# Results for crystals of space group P4mm: density of states near the Fermi level and Fermi velocity

This table covers 11 crystals of space group P4mm. Their density of states near the Fermi level and Fermi velocity come from LAK calculations run in VASP. Structures come from a prior relaxation with PBEsol.

| crystal | DOS within 0.2 eV of the Fermi level (states/eV per atom) | mean Fermi velocity (×10⁵ m/s) |
|---|---|---|
| TiCuPtW | 1.0 | 2.09 |
| TiNiPtRu | 1.0 | 2.20 |
| TiCuIrW | 0.6 | 2.22 |
| TiNiIrRu | 0.9 | 2.42 |
| TiCuAgW | 0.9 | 2.81 |
| CuRuMo2 | 0.9 | 2.87 |
| Ti2CuRu | 0.8 | 2.88 |
| TiNiCuW | 0.5 | 3.10 |
| Nb2CuRu | 0.5 | 4.15 |
| Ta2CuRu | 0.4 | 4.30 |
| AlGaPdPt | 0.3 | 9.28 |

For TiNiPtRu, the Fermi velocity is 2.20 ×10⁵ m/s and the density of states near the Fermi level 1.0 states/eV per atom. For TiCuIrW, these are 2.22 ×10⁵ m/s and 0.6 states/eV per atom, close in the first but not in the second. Crystals with a higher Fermi velocity mostly have a lower density of states near the Fermi level. Compare CuRuMo2 with TiCuIrW: the Fermi velocity is 2.87 ×10⁵ m/s against 2.22 ×10⁵ m/s, while the density of states near the Fermi level is 0.9 states/eV per atom against 0.6 states/eV per atom, so CuRuMo2 has the higher density of states near the Fermi level despite the higher Fermi velocity. Averaged over the 7 crystals that contain titanium, the density of states near the Fermi level is 0.8 states/eV per atom, against 0.5 states/eV per atom for the rest. Such calculations leave open whether all of these crystals can be made. A few exist only on paper.